# Crystals of three elements compared by net spin moments per atom

Calculations with PBEsol in GPAW supplied the net spin moments per atom for the 13 crystals of three elements listed here. The atomic positions and cell shapes come from a prior relaxation at the LDA level. The column for mean atomic mass stands apart from the others, since it is obtained from the formula alone.

| crystal | structure | net moment per atom (μB) | mean atomic mass (u) |
|---|---|---|---|
| Ce2SnS5 | Pbam | 0.17 | 69.9 |
| TiClF | P6_3/mmc | 0.29 | 34.1 |
| LiFeF3 | Cmc2_1 | 0.00 | 24.0 |
| Fe2Pd9Pt | P4/mmm | 0.74 | 105.4 |
| Li2MnO3 | C2/m | 0.00 | 19.5 |
| Mn2P2O7 | C2/m | 0.91 | 25.8 |
| AlCo6W | P4/mmm | 0.10 | 70.6 |
| MgMn2S4 | spinel | 0.57 | 37.5 |
| CoPtIr | P3m1 | 0.61 | 148.7 |
| Mn2P2O7 | P2_1/c | 0.91 | 25.8 |
| Co3Au3Sn2 | R3m | 0.49 | 125.6 |
| MgMn2Se4 | spinel | 0.67 | 64.3 |
| MnZnTe2 | Pnnm | 0.76 | 93.9 |

Within this set, net spin moment per atom and mean atomic mass vary without an evident link. Separating out the 6 crystals that contain manganese gives an average net spin moment per atom of 0.64 μB for this group and 0.34 μB for all others.